## Minimum direct gaps of crystals of space group P2_1/c, as calculated

What you see in the table are the minimum direct gaps of 15 crystals of space group P2_1/c, calculated with HSE06@PBE using GPAW 26.7.0. These calculations use structures that were relaxed with a different method, PBE. The mean atomic mass is just the formula's atomic masses averaged, so it is not an output of the calculations.

```
crystal   mean atomic mass (u)  minimum direct gap (eV)
PbPSe3                      95                      2.6
Pb2O3                       92                      2.0
HfS2                        81                      2.1
CsBSe3                      76                      2.7
NaSb                        72                      1.0
SrPSe3                      71                      3.1
TaNO                        70                      3.5
HfO2                        70                      5.9
Ca2Bi2O5                    64                      3.0
LaTaO4                      64                      5.5
SiPSe3                      59                      2.1
YTaO4                       56                      5.7
HfSiO4                      45                      4.9
MgSbF5                      34                      5.5
Mg3P2O8                     20                      6.9
```

If you sort by mean atomic mass, the minimum direct gap tends to drop as you go along. It is a tendency, not a strict rule. One pair that breaks the pattern is SrPSe3 and SiPSe3. The mean atomic mass of SrPSe3 is 71 u and that of SiPSe3 is 59 u, yet the minimum direct gap of SrPSe3, 3.1 eV, is larger than the 2.1 eV of SiPSe3. The 8 crystals that contain oxygen have a mean minimum direct gap of 4.7 eV. For the rest, the mean is 2.7 eV. The minimum direct gap is largest for Mg3P2O8 (6.9 eV) and smallest for NaSb (1.0 eV). For SrPSe3 and HfO2 the mean atomic mass is almost equal, 71 u versus 70 u. The minimum direct gap is not: 3.1 eV versus 5.9 eV.